## Density, formation energy and volume per atom of crystals of space group R-3m

Below, the table shows the density, formation energy and volume per atom of 10 crystals of space group R-3m, as we calculate them with MACE-MPA-0 in MACE 0.3.16.

```
crystal,density (g/cm³),formation energy (eV/atom),volume per atom (Å³)
NaIn,4.066,-0.0695,28.142
PdBi,11.388,-0.1637,22.994
YGa3N4,6.727,-0.3411,10.927
HgSn3Se4,6.777,-0.3586,26.724
CoNi3Si8,4.780,-0.3989,13.308
LaNi2Si,6.701,-0.6569,17.616
Zr4C3N,6.654,-1.1264,12.943
CaTi4S8,2.941,-1.4913,21.194
K2ICl,2.571,-1.8267,38.844
YAuO2,7.725,-2.3569,17.083
```

Sorting the crystals by formation energy does not bring the density into any clear order. At -0.0695 eV/atom, the formation energy of NaIn is the highest formation energy in the table. The lowest formation energy belongs to YAuO2, with -2.3569 eV/atom.